For 20 crystals of space group R3m, the transverse speed of sound, elastic constant C12 and Young's modulus were calculated with PBEsol. The calculations were run in VASP 6.6.1, and the results are collected in the table below.

| crystal | transverse speed of sound (km/s) | C12 (GPa) | Young's modulus (GPa) |
|---|---|---|---|
| Hg2SeS | 1.4 | 44 | 40.8 |
| CdTe | 1.5 | 34 | 37.6 |
| CsGeBr3 | 1.6 | 9 | 28.2 |
| MgZnCd2Se4 | 1.9 | 40 | 46.5 |
| BaAsH | 1.9 | 21 | 45.0 |
| K2IBrO6 | 2.0 | 16 | 36.9 |
| In4SbP3 | 2.2 | 46 | 63.7 |
| Mg4HgS5 | 2.3 | 51 | 47.3 |
| Ga4In3As7 | 2.5 | 39 | 84.1 |
| Ga2In3As2P3 | 2.6 | 43 | 87.7 |
| GaInAsP | 2.7 | 43 | 92.7 |
| AlCdPS | 2.8 | 50 | 80.8 |
| Al3InAs4 | 2.9 | 44 | 90.4 |
| CaLi4MgSi2 | 3.2 | 14 | 43.4 |
| WMoC | 3.3 | 189 | 370.2 |
| Ga4InP5 | 3.3 | 48 | 118.3 |
| Al3BAs4 | 3.3 | 47 | 110.6 |
| AlGaO3 | 4.5 | 207 | 264.6 |
| Si7Ge | 4.7 | 51 | 148.9 |
| Si3GeSn2N8 | 5.1 | 132 | 373.1 |

The transverse speed of sound ranges from 1.4 km/s for Hg2SeS to 5.1 km/s for Si3GeSn2N8. A higher Young's modulus usually goes together with a higher transverse speed of sound in this table. The tendency does not hold for Ga4In3As7 and CaLi4MgSi2: Ga4In3As7 has the higher Young's modulus, 84.1 GPa against 43.4 GPa, but a lower transverse speed of sound, 2.5 km/s against 3.2 km/s.